This covers 9 crystals of space group C2 that contain oxygen. The bulk modulus and density in the table were all obtained from MACE-MPA-0 calculations in MACE.

| crystal | bulk modulus (GPa) | density (g/cm³) |
|---|---|---|
| LuYTa2O8 | 158 | 8.463 |
| SrCaZr2Nb4O16 | 133 | 5.156 |
| YInGe2O7 | 120 | 5.007 |
| Mg3ZnHg2O6 | 96 | 6.258 |
| Mg3ZnSi4O12 | 91 | 3.222 |
| NaYC2O6 | 52 | 3.080 |
| Si2SnCO8 | 33 | 3.447 |
| TiGe2O6 | 24 | 3.266 |
| WSi3O8 | 14 | 3.144 |

LuYTa2O8 has the highest bulk modulus in the table (158 GPa), and WSi3O8 has the lowest bulk modulus (14 GPa). Going up in density, the bulk modulus mostly goes up as well: a higher density tends to come with a higher bulk modulus. It doesn't hold for Si2SnCO8 and Mg3ZnSi4O12. With 3.447 g/cm³ against 3.222 g/cm³, Si2SnCO8 has the higher density of the two, yet its bulk modulus (33 GPa) is lower than that of Mg3ZnSi4O12 (91 GPa). The mean bulk modulus is 46 GPa among the 3 crystals that contain silicon and 97 GPa among the remaining ones. Mg3ZnSi4O12 and TiGe2O6 are practically tied on density (3.222 g/cm³ vs. 3.266 g/cm³), while the bulk modulus differs clearly (91 GPa vs. 24 GPa).